## Calculated band gap and ionisation energy of films with (11-20) faces

This section collects band gap and ionisation energy for 12 films with (11-20) faces. All values are my own HSE06@PBE results from GPAW. Structural relaxation was done separately, with r2SCAN, before these runs.

| crystal | crystal structure | film | band gap (eV) | ionisation energy (eV) |
|---|---|---|---|---|
| BaS(11-20) | NiAs type | 6.6 Å | 2.6 | 4.510 |
| PbS(11-20) | P6_3mc | 8.2 Å | 1.7 | 4.996 |
| NaBiS2(11-20) | R-3m | 8.1 Å | 2.5 | 5.232 |
| AlGaBAs3(11-20) | P3m1 | 7.7 Å | 1.4 | 5.426 |
| CdPbSeS(11-20) | R3m | 6.1 Å | 2.2 | 5.459 |
| GaAlAs2(11-20) | R3m | 12.2 Å | 1.6 | 5.489 |
| In2AsP(11-20) | R3m | 4.2 Å | 2.3 | 5.614 |
| Li2HCl(11-20) | R-3m | 5.0 Å | 4.4 | 5.872 |
| MgSe(11-20) | wurtzite | 8.4 Å | 3.8 | 6.900 |
| CdZnS2(11-20) | P3m1 | 3.9 Å | 3.7 | 7.049 |
| NaSbO3(11-20) | R-3 | 5.3 Å | 4.0 | 8.062 |
| CdHClO(11-20) | P6_3mc | 5.5 Å | 4.4 | 8.492 |

Where the band gap is larger, the ionisation energy tends to be higher too. BaS(11-20) and GaAlAs2(11-20) go against this: BaS(11-20) has the larger band gap of the two (2.6 eV against 1.6 eV), yet its ionisation energy is lower (4.510 eV against 5.489 eV).